The following entries cover 12 point defects in crystals that contain tellurium. Their density of states near the Fermi level, maximum shift of a host atom and defect formation energy are calculated values, obtained with r2SCAN in the unnamed plane-wave code.

```
crystal        crystal structure                                                                      defect  DOS within 0.4 eV of the Fermi level (states/eV per atom)  max. shift of a host atom (Å)  defect formation energy (eV)
Y4TeSe2                     R-3m                                           Se interstitial, cell of 29 atoms                                                        0.5                          0.152                        -3.584
TaTeS                      F-43m                                           Ta interstitial, cell of 25 atoms                                                        0.4                          0.268                        -1.067
SnSb2Te2S2                  R-3m                                                Sb vacancy, cell of 27 atoms                                                        0.4                          0.505                        -0.226
Cu2SiTe3                    Imm2                                         Cu-on-Si antisite, cell of 30 atoms                                                        0.3                          0.078                        -0.139
GaInTe2                   P4/mmm                                                In vacancy, cell of 31 atoms                                                        0.4                          0.051                         0.521
PdTe2                  CdI2 type                                                Pd vacancy, cell of 26 atoms                                                        0.4                          0.264                         0.602
HfSnTe4                     Imma                        Te vacancy (next to 1 Hf and 2 Sn), cell of 23 atoms                                                        0.3                          0.431                         0.671
ReMoTe2S2                   Imm2                        Te vacancy (next to 2 Mo and 1 Re), cell of 23 atoms                                                        0.3                          0.118                         1.763
AlGa2In3Te4S4                 Pm                            Ga-on-S antisite (site 2 of 4), cell of 28 atoms                                                        0.2                          0.503                         1.914
NiTe                   NiAs type  B interstitial, +0.5% biaxial strain in the (0001) plane, cell of 33 atoms                                                        0.6                          0.987                         2.893
PtTe2                  CdI2 type                                           Te interstitial, cell of 28 atoms                                                        0.4                          2.231                         4.187
La4InTe3                  I4/mmm                                  Te vacancy (site 1 of 2), cell of 31 atoms                                                        0.5                          0.046                         4.681
```

No crystal in the table exceeds the maximum shift of a host atom of the Te interstitial in PtTe2, which is 2.231 Å, and none falls below that of the Te vacancy in La4InTe3, which is 0.046 Å. The defect formation energy and the maximum shift of a host atom show no clear relation in this table.